### A table of band gap, effective hole mass and effective electron mass for crystals that contain indium

In this section we turn to 13 crystals that contain indium, whose band gap, effective hole mass and effective electron mass were calculated with rSCAN using GPAW and are set out in the table below. The geometries on which these values rest were obtained earlier by relaxation with PBEsol.

| crystal | band gap (eV) | hole mass (mₑ) | electron mass (mₑ) |
|---|---|---|---|
| Sc2GaInO6 (R3) | 3.9 | 1.498 | 0.41 |
| AlInO3 (P6_3/mmc) | 3.0 | 1.490 | 0.29 |
| LiInO2 (I4_1/amd) | 2.5 | 0.968 | 0.31 |
| Al2GaInN4 (P-42m) | 2.4 | 0.528 | 0.23 |
| AlGaIn2O6 (P-6m2) | 2.4 | 1.892 | 0.26 |
| ScInN2 (R3m) | 1.6 | 0.931 | 0.22 |
| AlGaIn2P4 (P-42m) | 1.6 | 0.244 | 0.21 |
| NaInSe2 (R-3m) | 1.5 | 0.609 | 0.35 |
| GaIn3P4 (P-43m) | 1.3 | 0.196 | 0.09 |
| In2S3 (R-3c) | 1.1 | 0.706 | 0.11 |
| AlGaInAs3 (Imm2) | 1.0 | 0.146 | 0.07 |
| AlIn2N3 (P3m1) | 0.7 | 0.264 | 0.10 |
| Al3InB2P6 (Cm) | 0.6 | 0.403 | 0.35 |

The effective electron masses range from 0.07 mₑ for AlGaInAs3 up to 0.41 mₑ for Sc2GaInO6. The effective hole mass broadly follows the effective electron mass, so that crystals whose effective electron mass is larger tend to have an effective hole mass that is larger too. Compare Al3InB2P6 and ScInN2. Although the effective electron mass of Al3InB2P6 is larger (0.35 mₑ against 0.22 mₑ), its effective hole mass (0.403 mₑ) is smaller than the 0.931 mₑ of ScInN2. Among the 4 crystals that contain oxygen, the effective electron mass is 0.32 mₑ on average, while the remaining crystals give a mean of 0.19 mₑ.